## Band gaps of crystals of space group C222

The band gaps given here for 10 crystals of space group C222 are results of r2SCAN calculations carried out with VASP 6.6.1. Structures relaxed beforehand with PBE were used. Mean atomic masses are taken from the chemical formula and are not results of the calculations.

```
crystal     band gap (eV)  mean atomic mass (u)
AuHgPb8              0.00                 205.5
TiSi2O6              4.56                  22.2
In3SbP2              0.17                  88.0
AlGa2In2N5           1.03                  46.6
AuHgSn8              0.00                 134.7
Ge2Te6C              0.00                 102.5
NbSi4Ge6Sn           0.00                  63.3
Sn2Te6C              0.00                 112.8
ZrSi2O6              5.54                  27.0
HfSi2O6              5.46                  36.7
```

Crystals with a larger band gap tend to have a lower mean atomic mass. This does not hold for In3SbP2 and NbSi4Ge6Sn. The band gap of In3SbP2 is larger, 0.17 eV against 0.00 eV, while its mean atomic mass is higher, 88.0 u against 63.3 u.